### Minimum direct gap and ionisation energy of sheets that contain chlorine

This table gives calculated values of the minimum direct gap and ionisation energy for 13 sheets that contain chlorine, obtained with HSE06@PBE in GPAW. All calculations used structures previously relaxed with PBE+D3(BJ).

```
crystal           form  minimum direct gap (eV)  ionisation energy (eV)
Re3S4Cl       2 layers                     2.16                   7.105
ZrCl2     single layer                     2.22                   4.106
NbS2Cl2       2 layers                     2.38                   5.863
NaNbCl6   single layer                     3.93                   8.609
LiBiCl4   single layer                     4.13                   8.117
BiClO         2 layers                     4.31                   8.203
LiGaCl4   single layer                     4.65                   8.740
AlAgCl4       4 layers                     4.67                   7.670
CdCl2         5 layers                     4.87                   8.902
ZnCdCl4       3 layers                     5.15                   8.753
ZnCd2Cl6      2 layers                     5.16                   8.855
ZnCl2         5 layers                     5.34                   8.742
BeCl2         2 layers                     7.69                   8.478
```

There is a general tendency for the minimum direct gap to be larger where the ionisation energy is higher. The tendency does not hold for NaNbCl6 and AlAgCl4. The ionisation energy of NaNbCl6, 8.609 eV, is higher than that of AlAgCl4, 7.670 eV, but its minimum direct gap, 3.93 eV, is smaller than the 4.67 eV of AlAgCl4.